In the following table, 12 crystals that contain zirconium are compared by their densities of states near the Fermi level. These values come from calculations with r2SCAN+rVV10 in VASP 6.6.1. A separate method, PBEsol, was used to relax the crystal structures before these calculations were made. The mean atomic mass in the table is not a result of the calculations. It follows directly from the formula of each crystal.

| crystal | structure | DOS within 0.2 eV of the Fermi level (states/eV per atom) | mean atomic mass (u) |
|---|---|---|---|
| RbZr2PCl6 | P4/mmm | 1.21 | 51.2 |
| ZrAg5 | F-43m | 0.59 | 105.1 |
| ZrCu5 | F-43m | 0.53 | 68.2 |
| ZrTi2TaSi4 | Pmmm | 0.51 | 60.0 |
| ZrTiN2 | Pmmn | 0.37 | 41.8 |
| ZrIrSi3 | I4mm | 0.35 | 73.5 |
| ZrTi3Si4 | Pm | 0.27 | 43.4 |
| ZrTiSi2 | P2_1/m | 0.26 | 48.8 |
| ZrNiSi2 | Pmn2_1 | 0.26 | 51.5 |
| ZrHf2MoN4 | P2/m | 0.23 | 75.0 |
| ZrSi2 | Cmcm | 0.20 | 49.1 |
| ZrHf2C3 | P-3m1 | 0.12 | 80.7 |

Of the crystals in the table, RbZr2PCl6 has the highest density of states near the Fermi level, at 1.21 states/eV per atom, and ZrHf2C3 has the lowest density of states near the Fermi level, at 0.12 states/eV per atom. No clear tendency links the density of states near the Fermi level to the mean atomic mass in these results.

It should be kept in mind that these calculations cannot tell whether every one of these crystals can be made. Some of them exist only on paper.